Formation energy, density and volume per atom across a set of crystals of space group R3m that contain phosphorus

In this section we turn to 10 crystals of space group R3m that contain phosphorus, whose formation energy, density and volume per atom were calculated with PBE using VASP 6.6.1 and are set out in the table below.

| crystal | formation energy (eV/atom) | density (g/cm³) | volume per atom (Å³) |
|---|---|---|---|
| InBAsP | 0.3033 | 4.895 | 19.635 |
| CdSnSbP | -0.0537 | 5.135 | 31.033 |
| ZnSiAsP | -0.0885 | 3.946 | 20.976 |
| Ga3In2Sb4P | -0.1085 | 5.178 | 30.685 |
| In5SbAs2P2 | -0.1831 | 5.087 | 29.628 |
| AlIn3P4 | -0.3089 | 4.122 | 24.945 |
| Hg2PF | -0.3862 | 7.512 | 24.932 |
| AlGa2InP4 | -0.3984 | 3.786 | 22.212 |
| AlGa3InP5 | -0.4038 | 3.831 | 21.925 |
| Al8P7N | -0.5932 | 2.374 | 19.525 |

The highest density in the table belongs to Hg2PF and the lowest to Al8P7N, the two values being 7.512 g/cm³ and 2.374 g/cm³. The volume per atom broadly follows the density, so that crystals whose density is higher tend to have a volume per atom that is larger too. The tendency does not hold everywhere. Compared with AlGa2InP4, InBAsP has the higher density (4.895 g/cm³ against 3.786 g/cm³) but a volume per atom that is smaller, 19.635 Å³ against 22.212 Å³. A crystal's density equals the average mass of its atoms divided by the volume each atom occupies. When these are given in u and Å³, the quotient times 1.6605 is the density in g/cm³. A mean density of 3.528 g/cm³ is found for the 4 crystals that contain aluminium, and of 5.292 g/cm³ for the rest.